For 11 point defects in crystals that contain cadmium, distance to the site's neighbours and change in volume per atom were calculated with MACE-MPA-0, using MACE 0.3.16. The results are collected below.

| crystal | crystal structure | defect | mean distance to neighbours (Å) | change in volume (%) |
|---|---|---|---|---|
| Mg2ZnCdO4 | Pm | Li-doped, −1% biaxial strain in the (001) plane, cell of 32 atoms | 2.0664 | -0.34 |
| InCd2AgS4 | I-42m | Ti-doped, cell of 40 atoms | 2.3113 | -1.15 |
| BeCdGe2As4 | I-4 | Al-doped, cell of 40 atoms | 2.4827 | -1.11 |
| Zn3CdSeS3 | R3m | 16.7% Au | 2.5137 | 2.01 |
| Cd2TeSe | P-4m2 | P-doped, cell of 32 atoms | 2.5231 | -0.91 |
| CdHgS2 | R3m | As-doped, cell of 28 atoms | 2.6064 | 1.07 |
| Zn3Cd3TeSe5 | P3m1 | Au-doped, cell of 48 atoms | 2.6612 | 0.80 |
| Zn5Cd2Se2S5 | R3m | Cl-doped, cell of 42 atoms | 2.6901 | 0.10 |
| CdAs2 | I4_122 | 6.25% Se | 2.6975 | 0.18 |
| Cd2HgTeS2 | P3m1 | Cl-doped, cell of 24 atoms | 2.9993 | 2.25 |
| NaCdSb | Pnma | 25% Te | 3.2852 | 2.78 |

NaCdSb with 25% Te has the largest distance to the site's neighbours in the table (3.2852 Å), and Li-doped Mg2ZnCdO4 has the smallest distance to the site's neighbours (2.0664 Å). For most crystals, the larger the change in volume per atom, the larger the distance to the site's neighbours. Zn3CdSeS3 with 16.7% Au and Cl-doped Zn5Cd2Se2S5 go against this. Zn3CdSeS3 with 16.7% Au has the larger change in volume per atom (2.01 % against 0.10 %), yet its distance to the site's neighbours, 2.5137 Å, is smaller than that of Cl-doped Zn5Cd2Se2S5, 2.6901 Å. A further case is Li-doped Mg2ZnCdO4 against Al-doped BeCdGe2As4. Although Li-doped Mg2ZnCdO4 has the larger change in volume per atom (-0.34 % versus -1.11 %), its distance to the site's neighbours is smaller, at 2.0664 Å compared with 2.4827 Å for Al-doped BeCdGe2As4.